### Crystals of two elements, calculated formation energy and mean nearest-neighbour distance

Below are the formation energy and mean nearest-neighbour distance of 17 crystals of two elements. The values come from SevenNet-0 calculations done in SevenNet, not from measurement. Keep in mind that the mean atomic mass comes from the formula alone, not from the calculations.

```
crystal           formation energy (eV/atom)  mean nearest-neighbour distance (Å)  mean atomic mass (u)
Ta2Mo (Fmmm)                           -0.16                               2.7373                 152.6
ZrHf (WC type)                          0.00                               3.1679                 134.9
TlP (CsCl type)                         0.60                               3.0702                 117.7
NbRu (R-3m)                            -0.05                               2.7709                  97.0
Co5Pd3 (Amm2)                           0.07                               2.5026                  76.7
SiSn (P3m1)                             0.18                               2.5606                  73.4
Zr3O (R32)                             -1.38                               2.2832                  72.4
HfO2 (P4_2/nmc)                        -3.53                               2.0645                  70.2
YCu5 (P6/mmm)                          -0.19                               2.5729                  67.8
SnS2 (Fd-3m)                           -0.38                               2.6025                  60.9
SbO2 (I4_1/amd)                        -1.23                               2.1526                  51.3
Cu2O (P4_32_12)                        -0.39                               1.8802                  47.7
Si5Ge3 (P-43m)                         -0.01                               2.3891                  44.8
ZrAl3 (I4/mmm)                         -0.49                               2.8374                  43.0
Ti2S (CdI2 type)                       -1.02                               2.3415                  42.6
MgS (P6_3mc)                           -1.41                               2.4660                  28.2
AlN (wurtzite)                         -1.45                               1.9011                  20.5
```

The formation energy ranges from -3.53 eV/atom for HfO2 to 0.60 eV/atom for TlP. In most cases, the crystal with the higher formation energy also has the larger mean nearest-neighbour distance. Compare Co5Pd3 and ZrAl3: Co5Pd3 has a higher formation energy, 0.07 eV/atom against -0.49 eV/atom, and still its mean nearest-neighbour distance of 2.5026 Å is smaller than the 2.8374 Å of ZrAl3.